Below are 10 films with (010) faces with their surface energy, work function and mean nearest-neighbour distance. All values come from LDA calculations run in CP2K.

```
crystal,crystal structure,film,surface energy (J/m²),work function (eV),mean nearest-neighbour distance (Å)
Ti4CN3(010),C2/m,4.5 Å,3.71,3.794,2.0368
MgZn2CdO4(010),Amm2,3.9 Å,2.89,5.849,1.9334
VCrAs2(010),Pmc2_1,18.5 Å,2.63,3.647,2.3527
TiSi2(010),Fddd,8.3 Å,2.27,4.738,2.4764
TiGe2(010),Fddd,6.4 Å,1.59,4.682,2.5621
CoSbS(010),Pmn2_1,9.7 Å,1.57,4.449,2.2579
TiSi(010),Cmmm,8.3 Å,1.50,3.810,2.5962
YSc2N3(010),Immm,9.3 Å,1.35,3.681,2.1974
ZrTe(010),Pnma,9.3 Å,1.23,3.994,2.7955
AlIn2SbP2(010),Imm2,6.4 Å,0.80,4.784,2.5112
```

No clear trend connects the work function with the surface energy here. At the two ends of the work function range are MgZn2CdO4(010), with 5.849 eV, and VCrAs2(010), with 3.647 eV. Similar work functions do not imply similar surface energies: Ti4CN3(010) and TiSi(010) have work functions of 3.794 eV and 3.810 eV but surface energies of 3.71 J/m² and 1.50 J/m².